# Computed formation energy and maximum atomic spin moment for a set of crystals that contain cobalt

This table contains 12 crystals that contain cobalt. Their formation energy and maximum atomic spin moment were not taken from experiment but calculated with PBE in GPAW.

```
crystal	structure	formation energy (eV/atom)	max. spin moment of an atom (μB)
CoRu4	P-3m1	0.049	1.545
Ta3NbCo8	R3m	-0.209	0.361
MnCoB2	Amm2	-0.377	1.567
Sr2CoNiO5	P4/mmm	-1.723	2.312
CaCoCO2	P4/mmm	-0.597	0.326
NaZr2CoF11	C2/m	-3.242	2.653
Fe9CoPt2	P4/mmm	-0.058	2.840
Co3Pd	Cmmm	0.093	1.833
FeCoNi	P2/m	-0.032	2.647
InFe2Co4Ge	P4/nmm	-0.060	2.874
CoRu2W	P-6m2	0.152	1.387
MgFeCo2	P4/mmm	0.038	2.623
```

From these values, no systematic dependence of the formation energy on the maximum atomic spin moment can be identified. Although the maximum atomic spin moment is almost equal for NaZr2CoF11 and FeCoNi, at 2.653 μB and 2.647 μB, the formation energy differs markedly: −3.242 eV/atom for NaZr2CoF11 against −0.032 eV/atom for FeCoNi.